Using GPAW, rSCAN calculations were carried out for 10 crystals that contain nickel. The table holds their calculated density of states near the Fermi level, degree of spin polarisation near the Fermi level and net spin moment per atom. Structure relaxation had been done earlier with PBE.

```
crystal     structure  DOS within 0.2 eV of the Fermi level (states/eV per atom)  degree of spin polarisation (%)  net moment per atom (μB)
FeCoNi2B4        Pmm2                                                       0.34                             5.20                      0.23
GaNi3      Cu3Au type                                                       0.60                            61.91                      0.24
CoNiCu2          P3m1                                                       0.71                            58.44                      0.63
NiPt           P4/mmm                                                       1.08                            64.54                      0.64
Ni3Pt      Cu3Au type                                                       1.27                            76.42                      0.71
Co3Ni2Cu        P-3m1                                                       0.87                            67.72                      1.14
Co3Ni2Ag        P-3m1                                                       0.98                            72.15                      1.17
FeNi3      Cu3Au type                                                       0.59                            54.48                      1.32
MnNi3      Cu3Au type                                                       0.49                            28.21                      1.38
MnFeNiPt         Pmmm                                                       0.53                            31.59                      2.02
```

Across the table, the degree of spin polarisation near the Fermi level ranged from 5.20 % for FeCoNi2B4 to 76.42 % for Ni3Pt. The density of states near the Fermi level mostly rose with the degree of spin polarisation near the Fermi level across the table. An exception appeared between GaNi3 and CoNiCu2. The degree of spin polarisation near the Fermi level was 61.91 % for GaNi3 and 58.44 % for CoNiCu2, but the density of states near the Fermi level was 0.60 states/eV per atom and 0.71 states/eV per atom, so the density of states near the Fermi level of GaNi3 was lower. For the 3 entries that contain iron, the mean degree of spin polarisation near the Fermi level came to 30.42 %. For the others it came to 61.34 %.